### Films with (001) faces: calculated density of states near the Fermi level and work function

The following table gives density of states near the Fermi level and work function for 11 films with (001) faces. The values were obtained with revPBE, as implemented in VASP. Before these calculations, all structures had been relaxed with PBEsol.

```json
[
  {"crystal": "ZrN(001)", "crystal structure": "rock salt", "film": "18.2 Å", "DOS within 0.2 eV of the Fermi level (states/eV per atom)": 0.32, "work function (eV)": 2.0},
  {"crystal": "MgHg2(001)", "crystal structure": "–", "film": "14 Å, Hg at the surface", "DOS within 0.2 eV of the Fermi level (states/eV per atom)": 0.38, "work function (eV)": 3.9},
  {"crystal": "NiGe(001)", "crystal structure": "Pnma", "film": "5.7 Å", "DOS within 0.2 eV of the Fermi level (states/eV per atom)": 0.55, "work function (eV)": 4.2},
  {"crystal": "TiSi2(001)", "crystal structure": "Cmcm", "film": "3.6 Å", "DOS within 0.2 eV of the Fermi level (states/eV per atom)": 0.70, "work function (eV)": 4.2},
  {"crystal": "NiSi(001)", "crystal structure": "Pnma", "film": "11.0 Å", "DOS within 0.2 eV of the Fermi level (states/eV per atom)": 0.38, "work function (eV)": 4.3},
  {"crystal": "Cu(001)", "crystal structure": "fcc", "film": "14.3 Å", "DOS within 0.2 eV of the Fermi level (states/eV per atom)": 0.28, "work function (eV)": 4.4},
  {"crystal": "Ni3B2P(001)", "crystal structure": "–", "film": "9 Å, P at the surface", "DOS within 0.2 eV of the Fermi level (states/eV per atom)": 0.31, "work function (eV)": 4.6},
  {"crystal": "CoPtSiGe(001)", "crystal structure": "P2_1", "film": "16.5 Å", "DOS within 0.2 eV of the Fermi level (states/eV per atom)": 0.39, "work function (eV)": 4.9},
  {"crystal": "Ni3B2C(001)", "crystal structure": "–", "film": "9 Å, C at the surface", "DOS within 0.2 eV of the Fermi level (states/eV per atom)": 0.51, "work function (eV)": 5.1},
  {"crystal": "NiB(001)", "crystal structure": "–", "film": "9 Å, B at the surface", "DOS within 0.2 eV of the Fermi level (states/eV per atom)": 0.29, "work function (eV)": 5.1},
  {"crystal": "IrO2(001)", "crystal structure": "Pa-3", "film": "12.2 Å", "DOS within 0.2 eV of the Fermi level (states/eV per atom)": 0.76, "work function (eV)": 5.3}
]
```

In this set, ZrN(001) has the smallest work function, 2.0 eV, and IrO2(001) the largest, 5.3 eV. Within this set, knowing the work function of a crystal says little about its density of states near the Fermi level. Averaged over the 3 crystals that contain boron, the work function is 4.9 eV, compared with 4.2 eV for the rest.